## Band gaps of crystals of space group Cm that contain sulfur

For 11 crystals of space group Cm that contain sulfur, the table gives band gaps. The values come from WC calculations run in GPAW. The crystal structures were relaxed beforehand with PBE. The mean atomic mass is not a calculated result. It follows from the formula.

```
crystal       mean atomic mass (u)  band gap (eV)
Hg6Te5S                      156.1            0.0
Ge2Bi2Te4S                   122.9            0.2
Cd6Te5S                      112.0            0.3
Ge2Sb2Te4S                   103.5            0.0
Zn6Te5S                       88.5            0.7
ZnCd4HgS6                     75.7            0.7
Ag10P2S8I3Cl                  75.6            1.1
Mg6Te5S                       68.0            1.8
Ag10P2S8ICl3                  67.9            1.1
SiGeSN2                       32.2            2.8
Si2Ge2SN4O                    30.6            3.3
```

As a rule, the entries with a larger band gap are those with a lower mean atomic mass. Ge2Bi2Te4S and Ge2Sb2Te4S go against this: Ge2Bi2Te4S has the larger band gap of the two (0.2 eV against 0.0 eV), yet its mean atomic mass is higher, 122.9 u against 103.5 u. A mean band gap of 0.5 eV holds for the 6 crystals that contain tellurium, against 1.8 eV for the rest. Along the series Zn6Te5S 0.7 eV, Cd6Te5S 0.3 eV, Hg6Te5S 0.0 eV, where one element moves down its group, the band gap falls at each step.